Below are 9 crystals of space group R-3m. Their density, mean nearest-neighbour distance and shear modulus come from calculations with rev-vdW-DF2 in CP2K.

```json
[
  {"crystal": "CdI2", "density (g/cm³)": 5.44, "mean nearest-neighbour distance (Å)": 3.039, "shear modulus (GPa)": 9},
  {"crystal": "CdBr2", "density (g/cm³)": 5.07, "mean nearest-neighbour distance (Å)": 2.827, "shear modulus (GPa)": 10},
  {"crystal": "CdCl2", "density (g/cm³)": 3.99, "mean nearest-neighbour distance (Å)": 2.680, "shear modulus (GPa)": 10},
  {"crystal": "GeSn", "density (g/cm³)": 5.16, "mean nearest-neighbour distance (Å)": 2.676, "shear modulus (GPa)": 20},
  {"crystal": "MgAl", "density (g/cm³)": 2.13, "mean nearest-neighbour distance (Å)": 3.002, "shear modulus (GPa)": 24},
  {"crystal": "ScGaN2", "density (g/cm³)": 5.61, "mean nearest-neighbour distance (Å)": 2.184, "shear modulus (GPa)": 97},
  {"crystal": "ScInN2", "density (g/cm³)": 6.39, "mean nearest-neighbour distance (Å)": 2.280, "shear modulus (GPa)": 106},
  {"crystal": "SrHfN2", "density (g/cm³)": 8.55, "mean nearest-neighbour distance (Å)": 2.348, "shear modulus (GPa)": 120},
  {"crystal": "ZrTaC2", "density (g/cm³)": 10.37, "mean nearest-neighbour distance (Å)": 2.259, "shear modulus (GPa)": 206}
]
```

The mean nearest-neighbour distance and the shear modulus tend to move in opposite directions. A crystal with a larger mean nearest-neighbour distance usually has a lower shear modulus. MgAl does not fit the trend when compared with CdCl2. It has the larger mean nearest-neighbour distance of the two (3.002 Å and 2.680 Å). However, its shear modulus is higher (24 GPa and 10 GPa). SrHfN2 and ScGaN2 are also an exception. SrHfN2 has the larger mean nearest-neighbour distance (2.348 Å against 2.184 Å), but its shear modulus is higher (120 GPa against 97 GPa). The shear modulus is highest for ZrTaC2, at 206 GPa. It is lowest for CdI2, at 9 GPa. Compare ScInN2 and ZrTaC2. Their mean nearest-neighbour distance is nearly equal, at 2.280 Å and 2.259 Å. Their shear modulus differs clearly, at 106 GPa and 206 GPa.